**Elastic constant C12 and density across crystals of two elements**

This screening covered 9 crystals of two elements. Their elastic constant C12 and density were computed with PBEsol in GPAW 26.7.0 and are collected in the table.

```
crystal    structure  C12 (GPa)  density (g/cm³)
NaCd       CsCl type       21.6              4.5
CaAl2    cubic Laves       30.0              2.5
GaSb        wurtzite       34.8              5.6
Al2Pt         P4/mmm       38.0              7.9
LiGa           Fd-3m       38.1              4.3
LaPb3     Cu3Au type       45.2             10.9
AlAs       NiAs type       62.1              4.7
Mo3Ge          Pm-3n      151.3             10.1
TaNb       CsCl type      154.3             12.9
```

Crystals with a higher density tend to have a higher elastic constant C12 as well, though not without exceptions. The trend has exceptions. GaSb has a higher density than LiGa (5.6 g/cm³ against 4.3 g/cm³), yet its elastic constant C12, 34.8 GPa, is lower than that of LiGa, 38.1 GPa. The same kind of exception appears for Al2Pt and AlAs. With 7.9 g/cm³, Al2Pt has a higher density than AlAs, which has 4.7 g/cm³. Even so, the elastic constant C12 of Al2Pt (38.0 GPa) is lower than that of AlAs (62.1 GPa). TaNb has the highest elastic constant C12 in the set, at 154.3 GPa, while the lowest elastic constant C12 belongs to NaCd, at 21.6 GPa.